For 9 crystals of three elements, I calculated the band gaps with HSE06 as implemented in VASP. The results are collected in the following table. Before these calculations, I relaxed all structures with PBEsol. The mean atomic mass in the table is not a result of the calculations but follows directly from the chemical formula.

| crystal | structure | mean atomic mass (u) | band gap (eV) |
|---|---|---|---|
| Al5GaAs6 | Pmm2 | 54.5 | 2.091 |
| SrCaGe | Pnma | 66.8 | 0.842 |
| Mg2PCl | P-6m2 | 28.8 | 2.041 |
| HfAlCu | half-Heusler | 89.7 | 0.000 |
| GaTlTe2 | P4/mmm | 132.3 | 0.000 |
| BaNiO3 | P6_3mc | 48.8 | 3.147 |
| RbKO | P4/nmm | 46.9 | 2.808 |
| Ga3SbN2 | P3m1 | 59.8 | 0.000 |
| HfTiO4 | P-4m2 | 48.4 | 3.893 |

Crystals with a higher mean atomic mass tend to have a smaller band gap, although the trend is not without exceptions. This does not hold for BaNiO3 and Mg2PCl. Although the mean atomic mass of BaNiO3 is higher (48.8 u compared with 28.8 u), its band gap of 3.147 eV is larger than the 2.041 eV of Mg2PCl. I find a mean band gap of 3.283 eV for the 3 crystals that contain oxygen, and 0.829 eV for the rest.